**Computed minimum direct gap, electron affinity and ionisation energy for films with (010) faces**

We calculated the minimum direct gap, electron affinity and ionisation energy of 6 films with (010) faces with PBEsol+D3(BJ), using SIESTA, and list them in the following table. The structures had been relaxed with PBEsol before these calculations.

```
crystal,crystal structure,film,minimum direct gap (eV),electron affinity (eV),ionisation energy (eV)
Na3AlGeSe(010),Ima2,6.9 Å,0.917,1.52,2.2
Mg3ZnO4(010),C2/m,4.5 Å,0.701,3.29,4.0
Ga4InSb4P(010),Cm,4.3 Å,1.313,3.67,4.9
In2Ag3BiO6(010),C2/m,10.2 Å,1.699,3.44,5.0
ZnCd3Se4(010),Cm,8.4 Å,1.855,3.97,5.8
Si2N2O(010),Cmc2_1,8.3 Å,3.074,3.55,6.6
```

- The largest electron affinity in the table belongs to ZnCd3Se4(010) (3.97 eV), the smallest electron affinity to Na3AlGeSe(010) (1.52 eV).
- A higher ionisation energy mostly goes with a larger electron affinity, though not in every case.
- In2Ag3BiO6(010) runs against this trend: its ionisation energy is higher than that of Ga4InSb4P(010) (5.0 eV against 4.9 eV), yet its electron affinity is smaller (3.44 eV against 3.67 eV).